## Table of densities of states near the Fermi level for crystals of space group Fm-3m

This exercise uses 6 crystals of space group Fm-3m. Their densities of states near the Fermi level come from calculations with LDA in GPAW. Structure relaxation was done earlier, with PBE. The mean atomic mass needs no calculation of the crystal. The formula is enough.

| crystal | DOS within 0.2 eV of the Fermi level (states/eV per atom) | mean atomic mass (u) |
|---|---|---|
| Cs2TlNiF6 | 0.299 | 64.3 |
| Ba2TiMoO6 | 0.349 | 51.4 |
| Cs2MnTlF6 | 0.377 | 63.9 |
| ZrNbPb2O6 | 0.393 | 69.5 |
| Tl2WCl6 | 1.164 | 89.5 |
| TaNb3 | 1.518 | 114.9 |

As a rule, the mean atomic mass is higher in the crystals whose density of states near the Fermi level is higher. The rule is not strict. The trend has exceptions. One is Ba2TiMoO6. Its density of states near the Fermi level is 0.349 states/eV per atom, above the 0.299 states/eV per atom of Cs2TlNiF6. But its mean atomic mass, 51.4 u, is lower than the 64.3 u of Cs2TlNiF6. Of all the crystals, TaNb3 has the highest density of states near the Fermi level. It is 1.518 states/eV per atom. At the other end stands Cs2TlNiF6, with 0.299 states/eV per atom. The calculations say nothing about whether each crystal can actually be made. Some of them exist only on paper.